For 11 point defects in crystals that contain niobium, the defect formation energy and density of states near the Fermi level given below were obtained from r2SCAN calculations performed in the unnamed plane-wave code.

```json
[
  {"crystal": "Nb2W2CN3", "crystal structure": "Pm", "defect": "N vacancy (site 1 of 3), cell of 23 atoms", "defect formation energy (eV)": 3.4, "DOS within 0.4 eV of the Fermi level (states/eV per atom)": 0.29},
  {"crystal": "Nb2WCN2", "crystal structure": "P3m1", "defect": "Nb vacancy (next to 3 C and 3 N), cell of 23 atoms", "defect formation energy (eV)": 4.3, "DOS within 0.4 eV of the Fermi level (states/eV per atom)": 0.20},
  {"crystal": "Ti3Nb2CN4", "crystal structure": "Cm", "defect": "Nb vacancy (next to 2 C and 4 N), cell of 29 atoms", "defect formation energy (eV)": 2.1, "DOS within 0.4 eV of the Fermi level (states/eV per atom)": 0.31},
  {"crystal": "Nb6BiSb", "crystal structure": "Pm-3", "defect": "Nb-on-Sb antisite, cell of 32 atoms", "defect formation energy (eV)": 1.5, "DOS within 0.4 eV of the Fermi level (states/eV per atom)": 0.65},
  {"crystal": "ScNbB2", "crystal structure": "Pmn2_1", "defect": "Nb vacancy, cell of 31 atoms", "defect formation energy (eV)": 4.4, "DOS within 0.4 eV of the Fermi level (states/eV per atom)": 0.52},
  {"crystal": "NbWMo", "crystal structure": "P3m1", "defect": "Mo-on-Nb antisite, cell of 27 atoms", "defect formation energy (eV)": 0.1, "DOS within 0.4 eV of the Fermi level (states/eV per atom)": 0.45},
  {"crystal": "Nb2AsP", "crystal structure": "Imm2", "defect": "P-on-As antisite, +2% biaxial strain in the (001) plane, cell of 36 atoms", "defect formation energy (eV)": -0.5, "DOS within 0.4 eV of the Fermi level (states/eV per atom)": 0.25},
  {"crystal": "NbSiC2", "crystal structure": "P6_3mc", "defect": "Si-on-Nb antisite, cell of 32 atoms", "defect formation energy (eV)": -0.1, "DOS within 0.4 eV of the Fermi level (states/eV per atom)": 0.35},
  {"crystal": "NbCuPd6", "crystal structure": "P4/mmm", "defect": "Pd-on-Cu antisite, cell of 32 atoms", "defect formation energy (eV)": 0.2, "DOS within 0.4 eV of the Fermi level (states/eV per atom)": 0.74},
  {"crystal": "Hf3Nb2C5", "crystal structure": "R-3m", "defect": "Hf-on-Nb antisite, cell of 30 atoms", "defect formation energy (eV)": -0.9, "DOS within 0.4 eV of the Fermi level (states/eV per atom)": 0.24},
  {"crystal": "TiNbGe4", "crystal structure": "F222", "defect": "Ge vacancy (14-fold site), cell of 35 atoms", "defect formation energy (eV)": 1.1, "DOS within 0.4 eV of the Fermi level (states/eV per atom)": 0.34}
]
```

Sorting the crystals by defect formation energy does not produce any clear ordering in density of states near the Fermi level. Separating the 5 crystals that contain carbon from the others gives mean density of states near the Fermi level values of 0.28 states/eV per atom and 0.49 states/eV per atom, respectively.

Defect energies are for neutral defects, with atoms exchanged against the pure elements.